## Calculated values of surface energy and minimum direct gap: films with (101) faces that contain oxygen

Listed here are 9 films with (101) faces that contain oxygen together with their surface energy and minimum direct gap, as calculated in the unnamed code at the r2SCAN level.

```
crystal        crystal structure    film  surface energy (J/m²)  minimum direct gap (eV)
BiVO4(101)                I4_1/a  14.0 Å                  0.424                     2.71
TiO2(101)               I4_1/amd  10.5 Å                  0.651                     3.42
GeO2(101)               P4_12_12   8.2 Å                  0.658                     4.14
Sr3Al2O6(101)             I4/mmm  11.0 Å                  1.038                     3.48
YVO4(101)                 I4_1/a   9.1 Å                  1.087                     3.48
ZrO2(101)               P4_2/nmc  14.7 Å                  1.265                     4.30
HfO2(101)               P4_2/nmc  11.7 Å                  1.339                     4.93
HfGeO4(101)               I4_1/a   8.8 Å                  1.796                     4.08
BeO(101)                P4_2/mnm   7.0 Å                  1.829                     6.16
```

The surface energy ranges from 0.424 J/m² for BiVO4(101) to 1.829 J/m² for BeO(101). On the whole, the surface energy tends to be higher where the minimum direct gap is larger. GeO2(101) does not follow this pattern: its minimum direct gap is larger than that of YVO4(101) (4.14 eV against 3.48 eV), yet its surface energy is lower (0.658 J/m² against 1.087 J/m²). Likewise, ZrO2(101) has a larger minimum direct gap than HfGeO4(101) (4.30 eV and 4.08 eV respectively), although its surface energy, 1.265 J/m², is lower than the 1.796 J/m² found for HfGeO4(101). Although the minimum direct gap is nearly equal for GeO2(101) and HfGeO4(101) (4.14 eV against 4.08 eV), their surface energy differs markedly: 0.658 J/m² against 1.796 J/m².